Computed transverse speed of sound, elastic constant C44 and volume per atom across crystals that contain zirconium

Runs with EAM in LAMMPS give the transverse speed of sound, elastic constant C44 and volume per atom of 14 crystals that contain zirconium shown below.

| crystal | transverse speed of sound (km/s) | C44 (GPa) | volume per atom (Å³) |
|---|---|---|---|
| ZrFe2 (cubic Laves) | 3.5 | 111 | 13.7 |
| Zr2FeCu3 (R-3m) | 2.8 | 53 | 14.0 |
| ZrCo2 (cubic Laves) | 2.8 | 76 | 13.9 |
| Zr2Co3Ni (R-3m) | 2.8 | 59 | 13.8 |
| MgZr2Ti (P4/mmm) | 2.6 | 52 | 21.1 |
| ZrNi3 (Cu3Au type) | 2.5 | 79 | 12.8 |
| MgZr3 (Cu3Au type) | 2.4 | 53 | 22.5 |
| Zr3Al3NiCu2 (P-62m) | 2.3 | 51 | 16.5 |
| ZrPd5 (F-43m) | 2.1 | 57 | 16.5 |
| Zr2TiAl (P4/mmm) | 2.1 | 39 | 20.7 |
| Zr2FeAu3 (R-3m) | 1.8 | 35 | 18.1 |
| ZrAg5 (P4/mmm) | 1.6 | 52 | 18.2 |
| ZrTa (R-3m) | 1.5 | 22 | 20.6 |
| ZrPt8 (I4/mmm) | 1.3 | 40 | 16.0 |

At the top in volume per atom stands MgZr3 with 22.5 Å³, at the bottom ZrNi3 with 12.8 Å³. Crystals with a higher elastic constant C44 tend to have a smaller volume per atom. Not every pair follows the rule. The elastic constant C44 of MgZr3 is higher than that of Zr2FeAu3, 53 GPa against 35 GPa, yet its volume per atom, 22.5 Å³, is larger than that of Zr2FeAu3, 18.1 Å³. Averaged over the 3 crystals that contain nickel, the volume per atom is 14.4 Å³. The others average 17.8 Å³. With almost equal elastic constants C44 (52 GPa and 51 GPa), MgZr2Ti and Zr3Al3NiCu2 still differ clearly in volume per atom: 21.1 Å³ against 16.5 Å³.